### Worked example: Fermi velocity and net spin moment per atom for crystals of space group R-3m

This exercise uses calculated data for 12 crystals of space group R-3m. The table gives Fermi velocity and net spin moment per atom, obtained with LDA in FLEUR MaX-R8.1. The geometries used here come from an earlier relaxation with PBE.

\begin{tabular}{lrr}
\hline
crystal & mean Fermi velocity (×10⁵ m/s) & net moment per atom (μB) \\
\hline
ZrCuN2 & 2.77 & 0.000 \\
NiPt & 3.09 & 0.484 \\
NiPd & 2.68 & 0.488 \\
CdNiO2 & 2.00 & 0.491 \\
CoAg & 2.99 & 0.833 \\
CoRh & 3.37 & 1.008 \\
KDyS2 & 0.18 & 1.250 \\
LiDyS2 & 0.17 & 1.250 \\
NaDyS2 & 0.18 & 1.250 \\
EuAgO2 & 0.85 & 1.500 \\
FeNi & 3.17 & 1.520 \\
MnPd & 4.31 & 2.072 \\
\hline
\end{tabular}

Look at the column for the net spin moment per atom. Its largest entry, 2.072 μB, is that of MnPd. Its smallest entry, 0.000 μB, is that of ZrCuN2. Now we compare the Fermi velocity with the net spin moment per atom. In this table, no clear relation between them can be seen.